For 15 crystals of two elements I calculated the transverse speed of sound and elastic constant C44 with SevenNet-0+D3(BJ) in SevenNet 0.13.0. The results are in the table that follows.

| crystal | structure | transverse speed of sound (km/s) | C44 (GPa) |
|---|---|---|---|
| KBr | rock salt | 1.86 | 6.12 |
| CdTe | wurtzite | 1.20 | 7.33 |
| KCl | rock salt | 2.40 | 7.53 |
| HgTe | zinc blende | 0.92 | 10.01 |
| CdSe | wurtzite | 1.44 | 10.08 |
| CdS | wurtzite | 1.67 | 11.50 |
| HgSe | zinc blende | 0.99 | 11.73 |
| HgS | zinc blende | 0.99 | 12.67 |
| ZnSe | P6_3mc | 2.06 | 19.44 |
| ZnSe | wurtzite | 2.06 | 19.50 |
| Sn3N4 | P6_3/m | 2.21 | 20.85 |
| ZnO | wurtzite | 2.57 | 33.52 |
| InN | wurtzite | 2.63 | 41.96 |
| GaN | wurtzite | 3.80 | 76.21 |
| AlN | wurtzite | 5.57 | 99.14 |

- Sorting the table by transverse speed of sound puts most crystals in a similar order by elastic constant C44, so a higher transverse speed of sound usually means a higher elastic constant C44.
- An example against the trend: KCl has a higher transverse speed of sound than HgS, 2.40 km/s compared with 0.99 km/s, and still a lower elastic constant C44, 7.53 GPa compared with 12.67 GPa.
- I see a steady decrease of the elastic constant C44 in AlN 99.14 GPa, GaN 76.21 GPa, InN 41.96 GPa, where one element moves down its group from one crystal to the next.